Minimum direct gap and ionisation energy for a set of films that contain tellurium

The data set covers 7 films that contain tellurium. For each of them it gives the minimum direct gap and ionisation energy, calculated with PW91 using SIESTA 5.4.2. The geometries come from an earlier relaxation with PBE.

| crystal | crystal structure | film | minimum direct gap (eV) | ionisation energy (eV) |
|---|---|---|---|---|
| Cd5Te2Se2S(11-20) | R3m | 8.9 Å | 1.45 | 5.6 |
| SrCaTeS(11-20) | R3m | 4.4 Å | 2.89 | 4.5 |
| CdTe(10-10) | wurtzite | 16.2 Å | 1.16 | 5.3 |
| Sn4PbTe2S3(11-20) | R3m | 4.3 Å | 1.28 | 4.6 |
| Ge2SnTe2Se(010) | Cm | 4.2 Å | 0.91 | 4.6 |
| CsKTe3(110) | Cmc2_1 | 6.9 Å | 1.09 | 4.2 |
| GaTlTeSe(100) | P4/mbm | 12.7 Å | 0.85 | 5.4 |

The largest minimum direct gap in the table belongs to SrCaTeS(11-20), at 2.89 eV, and the smallest to GaTlTeSe(100), at 0.85 eV. Between minimum direct gap and ionisation energy there is no evident trend across the listed crystals. A mean minimum direct gap of 1.87 eV is found for the 3 crystals that contain sulfur, and one of 1.00 eV for all others.